Computed band gap and mean nearest-neighbour distance for a set of sheets that contain tin

What follows is a table of band gap and mean nearest-neighbour distance for 9 sheets that contain tin, computed with CP2K 2026.2 at the PBE+D3(BJ) level.

\begin{tabular}{lrrr}
\hline
crystal & form & band gap (eV) & mean nearest-neighbour distance (Å) \\
\hline
GeSn2Se6 & single layer & 0.4 & 2.6526 \\
GeSnSe2S2 & single layer & 0.4 & 2.5350 \\
GeSnTe4 & single layer & 0.0 & 2.8705 \\
GeSnSe4 & single layer & 0.3 & 2.6261 \\
SnTeS & single layer & 0.0 & 2.7196 \\
GeSnS4 & single layer & 1.0 & 2.4682 \\
SnS2 & 3 layers & 1.3 & 2.5996 \\
Sn2SeS3 & single layer & 1.1 & 2.6292 \\
Sn4Te4Se3S & single layer & 0.0 & 2.7778 \\
\hline
\end{tabular}

Among the crystals listed, the largest mean nearest-neighbour distance belongs to GeSnTe4 (2.8705 Å) and the smallest mean nearest-neighbour distance to GeSnS4 (2.4682 Å). Looking at the mean nearest-neighbour distance and the band gap side by side, one tends to fall as the other rises: a larger mean nearest-neighbour distance mostly comes with a smaller band gap. One departure from this trend is Sn2SeS3: its mean nearest-neighbour distance of 2.6292 Å is larger than that of GeSnSe2S2 (2.5350 Å), yet its band gap, 1.1 eV, is larger than the 0.4 eV of GeSnSe2S2. GeSnSe4 and Sn2SeS3 have nearly the same mean nearest-neighbour distance, 2.6261 Å and 2.6292 Å, but clearly different band gaps, 0.3 eV and 1.1 eV.